Crystals of three elements: volume per atom, density and Young's modulus

We calculate the volume per atom, density and Young's modulus of 17 crystals of three elements with SevenNet-0+D3(BJ), running SevenNet, and collect the results in this table. Unlike the other columns, the mean atomic mass follows from the formula rather than from the calculations.

```
crystal   structure  mean atomic mass (u)  volume per atom (Å³)  density (g/cm³)  Young's modulus (GPa)
Lu2InN3        Immm                    84                 13.04            10.76                    215
BaTl2O2        R-3m                   116                 23.09             8.31                     19
In2Pb2O5       Ima2                    80                 16.36             8.17                     77
Hg4TeSe3       P3m1                   146                 30.98             7.82                     11
HfSeS          P3m1                    97                 22.48             7.13                     64
LaNdO3         P3m1                    66                 15.79             6.97                     96
Hf3SeS5          Cm                    86                 21.80             6.56                     64
GaCuO2       Pna2_1                    41                 11.89             5.77                     70
ScInO3         C2/m                    42                 12.79             5.39                     97
YAlO3          Imma                    33                 10.21             5.33                    232
Ga8Se7S        P3m1                    71                 24.38             4.86                     37
Ga8Se5S3       P3m1                    66                 23.62             4.61                     35
Sc3Al2N5       C2/m                    26                 10.16             4.23                    331
HfSnCl8          P2                    58                 26.53             3.64                     20
Sc2Br3F3         R3                    48                 22.93             3.50                     26
HfTiCl8         P-1                    51                 25.42             3.33                     18
RbBF4          Cmcm                    29                 18.01             2.65                     11
```

The data show a tendency for the Young's modulus to fall as the volume per atom rises, so crystals with a larger volume per atom mostly show a lower Young's modulus. The tendency does not hold for Ga8Se7S and RbBF4. Although Ga8Se7S has a larger volume per atom (24.38 Å³, against 18.01 Å³ for RbBF4), its Young's modulus of 37 GPa is higher than the 11 GPa of RbBF4. The mean Young's modulus is 151 GPa among the 3 crystals that contain scandium and 69 GPa among the others.